# Films with (110) faces and their calculated ionisation energy, electron affinity and minimum direct gap

We consider 13 films with (110) faces. Their ionisation energy, electron affinity and minimum direct gap were calculated at the r2SCAN+D3(BJ) level with VASP and are listed in the table. The geometries were taken from a preceding relaxation with PBEsol.

| crystal | crystal structure | film | ionisation energy (eV) | electron affinity (eV) | minimum direct gap (eV) |
|---|---|---|---|---|---|
| CaCl2(110) | fluorite | 11.7 Å | 6.47 | 1.5 | 5.135 |
| CdCN2(110) | I-42d | 10.3 Å | 6.14 | 3.6 | 3.037 |
| ZnS(110) | zinc blende | 15.2 Å | 6.31 | 3.4 | 2.935 |
| SiO2(110) | C222_1 | 13.1 Å | 7.24 | 4.6 | 2.604 |
| AlP(110) | zinc blende | 11.6 Å | 6.02 | 4.5 | 1.991 |
| SnS2(110) | I-42d | 12.2 Å | 6.76 | 4.9 | 1.895 |
| InP(110) | – | 8 Å, P at the surface | 5.45 | 3.8 | 1.667 |
| BAs(110) | – | 12 Å, As at the surface | 5.29 | 4.9 | 1.542 |
| Al7Sb2As5(110) | – | 14 Å, Sb at the surface | 4.96 | 4.4 | 1.249 |
| Hg2TeSe(110) | Pmc2_1 | 7.7 Å | 5.25 | 4.4 | 0.873 |
| InN(110) | zinc blende | 8.8 Å | 5.36 | 4.7 | 0.691 |
| CdO(110) | zinc blende | 10.7 Å | 5.94 | 5.3 | 0.663 |
| HgSe(110) | zinc blende | 13.1 Å | 5.45 | 5.0 | 0.449 |

Of all entries, CdO(110) shows the largest electron affinity and CaCl2(110) the smallest, at 5.3 eV and 1.5 eV respectively. The electron affinity and the minimum direct gap broadly move in opposite directions: a larger electron affinity usually goes with a smaller minimum direct gap. An example that departs from the trend is SnS2(110). Its electron affinity of 4.9 eV lies above the 4.4 eV of Hg2TeSe(110), yet its minimum direct gap is larger: 1.895 eV against 0.873 eV.